Below are 7 crystals of space group P-4m2 with their formation energy, volume per atom and band gap. Every value comes from an LDA calculation in CP2K 2026.2.

```
crystal   formation energy (eV/atom)  volume per atom (Å³)  band gap (eV)
Zn3CdS4                       -0.862                  20.0            1.6
Zn3HgS4                       -0.764                  20.1            1.1
Ga6AsP5                       -0.407                  20.1            1.3
Zn4Te3Se                      -0.473                  25.9            1.1
Cd2TeSe                       -0.436                  30.4            0.3
Cd4Te3Se                      -0.401                  32.0            0.5
Hg4Te3Se                      -0.152                  32.4            0.0
```

Of all entries, Zn3CdS4 shows the largest band gap and Hg4Te3Se the smallest band gap. Crystals with a larger band gap mostly have a smaller volume per atom. Cd4Te3Se and Cd2TeSe go against the tendency. With 0.5 eV against 0.3 eV, the band gap of Cd4Te3Se is larger, while its volume per atom, 32.0 Å³, is larger than that of Cd2TeSe, 30.4 Å³. Averaged over the 4 crystals that contain selenium, the band gap is 0.5 eV. For the remaining crystals it is 1.3 eV.

Band gaps calculated with LDA are usually smaller than measured ones.